Calculated minimum direct gaps for crystals that contain beryllium

Quantum ESPRESSO 7.5 was used with PBEsol to calculate minimum direct gaps. The calculations cover 11 crystals that contain beryllium. The table below gives the results. Structure relaxation was done in a separate step with PBE. The mean atomic mass is fixed by the composition. The calculations play no part in it.

```json
[
  {"crystal": "BeCd2HgSe4 (Pm)", "minimum direct gap (eV)": 0.34, "mean atomic mass (u)": 93.8},
  {"crystal": "ZnBe2Cd3Se5S (P3m1)", "minimum direct gap (eV)": 0.57, "mean atomic mass (u)": 70.6},
  {"crystal": "Be3Cd3Se5S (P3m1)", "minimum direct gap (eV)": 0.83, "mean atomic mass (u)": 65.9},
  {"crystal": "Zn2BeHgS4 (P3m1)", "minimum direct gap (eV)": 0.92, "mean atomic mass (u)": 58.6},
  {"crystal": "BeCdTeSe (P3m1)", "minimum direct gap (eV)": 1.08, "mean atomic mass (u)": 82.0},
  {"crystal": "Be3CdO4 (Amm2)", "minimum direct gap (eV)": 2.19, "mean atomic mass (u)": 25.4},
  {"crystal": "BeTe (wurtzite)", "minimum direct gap (eV)": 2.68, "mean atomic mass (u)": 68.3},
  {"crystal": "ZnBe3O4 (Amm2)", "minimum direct gap (eV)": 3.48, "mean atomic mass (u)": 19.6},
  {"crystal": "BeSiN2 (P3m1)", "minimum direct gap (eV)": 3.68, "mean atomic mass (u)": 16.3},
  {"crystal": "BeF2 (fluorite)", "minimum direct gap (eV)": 7.20, "mean atomic mass (u)": 15.7},
  {"crystal": "BeF2 (P6_222)", "minimum direct gap (eV)": 8.14, "mean atomic mass (u)": 15.7}
]
```

Of all crystals in the table, BeF2 (P6_222) has the largest minimum direct gap, with 8.14 eV. BeCd2HgSe4 has the smallest, with 0.34 eV. The data show an inverse tendency. A larger minimum direct gap generally comes with a lower mean atomic mass. The tendency does not hold for every pair. For BeCdTeSe, the minimum direct gap is larger than for Be3Cd3Se5S (1.08 eV and 0.83 eV), but the mean atomic mass is higher (82.0 u and 65.9 u). A further exception concerns BeTe and Zn2BeHgS4. Of the two, BeTe has the larger minimum direct gap: 2.68 eV compared with 0.92 eV. Yet the mean atomic mass of BeTe is higher than that of Zn2BeHgS4: 68.3 u compared with 58.6 u. Averaged over the 5 crystals that contain cadmium, the minimum direct gap is 1.00 eV. Averaged over the others, it is 4.35 eV.